Formation energy, minimum direct gap and density of crystals of space group R-3m

Below are calculated values of the formation energy, minimum direct gap and density for 17 crystals of space group R-3m, obtained with vdW-DF-cx in SIESTA.

```
crystal   formation energy (eV/atom)  minimum direct gap (eV)  density (g/cm³)
CdCl2                          -1.33                     3.72            4.115
ZrHfO4                         -3.69                     3.66            8.496
Mg3Zn2O5                       -2.38                     2.85            4.846
ScAlN2                         -1.96                     2.59            4.197
ScInN2                         -1.22                     2.33            6.440
GaS                            -0.78                     1.52            3.847
Y3InN4                         -1.68                     1.45            6.454
Y3GaN4                         -1.69                     1.35            6.137
NaBiSe2                        -0.81                     1.34            5.960
CaZnTe2                        -0.89                     1.25            5.384
K4HgP2                         -0.49                     1.22            2.914
Na4HgP2                        -0.42                     1.12            3.224
LiBiSe2                        -0.80                     1.00            6.439
MgCdSe2                        -0.94                     0.93            5.578
MgZnSe2                        -0.90                     0.91            5.129
GeBi2Te4                       -0.21                     0.57            7.306
Bi2Te2Se                       -0.33                     0.16            7.587
```

As a rule, though not in every case, the crystals with a larger minimum direct gap are those with a lower formation energy. GaS and MgCdSe2 go against this tendency: with a minimum direct gap of 1.52 eV, GaS exceeds MgCdSe2 (0.93 eV) in this respect, yet its formation energy, -0.78 eV/atom, is higher than that of MgCdSe2, -0.94 eV/atom.

Although the minimum direct gap is almost identical for CdCl2 (3.72 eV) and ZrHfO4 (3.66 eV), the formation energy is -1.33 eV/atom for the former and -3.69 eV/atom for the latter. CdCl2 stands out with the largest minimum direct gap, 3.72 eV, whereas the smallest value, 0.16 eV, is found for Bi2Te2Se.